# Bulk modulus and shear modulus for crystals of four elements

The bulk modulus and shear modulus given below for 10 crystals of four elements were obtained from PBE calculations performed with the unnamed code. The mean atomic mass requires no calculation, being determined by the composition of each crystal.

```
crystal	structure	bulk modulus (GPa)	shear modulus (GPa)	mean atomic mass (u)
CaAlGa3O7	P1	103.85	38.18	32.35
ZrHfSi2O8	C222	190.47	66.50	37.82
MgAlInS4	Imma	70.58	29.45	42.05
Sc6In2CN	Fm-3m	101.95	82.27	52.54
Al2InSbP2	P3m1	60.81	33.56	58.75
InBSbP	R3m	68.75	44.33	69.59
SiGe3Sn3C	R3m	60.52	30.33	76.76
KIn2AgSe4	I-4	28.78	5.35	86.56
KNaAu2S2	Amm2	10.79	4.52	86.69
In6Sb2AsP3	P31m	47.46	23.82	91.69
```

The values of shear modulus span the interval between 4.52 GPa, for KNaAu2S2, and 82.27 GPa, for Sc6In2CN. Crystals with a higher shear modulus generally also have a higher bulk modulus, although the trend is not without exceptions. Al2InSbP2 and MgAlInS4 provide a counterexample. The shear modulus of Al2InSbP2 is higher (33.56 GPa against 29.45 GPa), but the bulk modulus of Al2InSbP2 is lower (60.81 GPa against 70.58 GPa).